Below are 13 crystals of three elements with their net spin moments per atom. We computed them with revPBE, using GPAW 26.7.0. Before the calculations, the structures were relaxed with PBE. The column with mean atomic mass needs no calculation. The formula fixes it.

| crystal | structure | net moment per atom (μB) | mean atomic mass (u) |
|---|---|---|---|
| Ta2CoMo | Heusler | 0.2 | 129 |
| RbNiI3 | P6_3/mmc | 0.4 | 105 |
| TaVSe5 | I4mm | 0.1 | 90 |
| CaMnTe2 | C2/m | 0.0 | 88 |
| MnIn2Co | P4/mmm | 1.0 | 86 |
| Zr2TiGe | Heusler | 0.0 | 76 |
| Hf2CrN3 | P-3m1 | 0.3 | 75 |
| Mn6GeSn | P4/mmm | 1.6 | 65 |
| ScNbFe4 | P-6m2 | 1.0 | 60 |
| TiCoCu2 | Pmmm | 0.1 | 58 |
| MnFeCo2 | Cmm2 | 1.9 | 57 |
| Mn3AlC | Pm-3m | 0.8 | 41 |
| LiCoF4 | P2_1/c | 0.0 | 24 |

In this set, the net spin moment per atom does not follow the mean atomic mass in any clear way. Of the crystals, 5 contain manganese. Their mean net spin moment per atom is 1.1 μB, against 0.3 μB for the others. Compare TiCoCu2 and MnFeCo2. Their mean atomic mass is almost the same, 58 u and 57 u, but the net spin moment per atom differs: 0.1 μB against 1.9 μB.